We calculate the Young's modulus and Debye temperature of 10 crystals that contain magnesium with r2SCAN+D3(BJ), using the unnamed code, and collect the values in the table below.

| crystal | Young's modulus (GPa) | elastic Debye temperature (K) |
|---|---|---|
| Mg4Hg2Te3Se3 (P3m1) | 36 | 172.0 |
| LiMgBi (half-Heusler) | 50 | 213.5 |
| MgCuBi (half-Heusler) | 93 | 258.9 |
| K2MgZnF6 (Fm-3m) | 117 | 502.4 |
| MgSnO3 (R-3) | 221 | 579.8 |
| MgGeN2 (P3m1) | 203 | 619.2 |
| Mg2HfSiO6 (R3) | 260 | 645.9 |
| MgGeO3 (R-3) | 279 | 732.0 |
| MgTiO3 (R-3) | 249 | 762.5 |
| Mg2TiSiO6 (R3) | 282 | 839.4 |

In general, the Young's modulus rises with the Debye temperature, although not in every case. The tendency does not hold between MgGeN2 and MgSnO3: the Debye temperature is 619.2 K for MgGeN2 and 579.8 K for MgSnO3, but the Young's modulus is 203 GPa for MgGeN2 and 221 GPa for MgSnO3, so MgGeN2 has the lower Young's modulus. The 5 crystals that contain oxygen have a mean Young's modulus of 258 GPa, the others a mean of 100 GPa.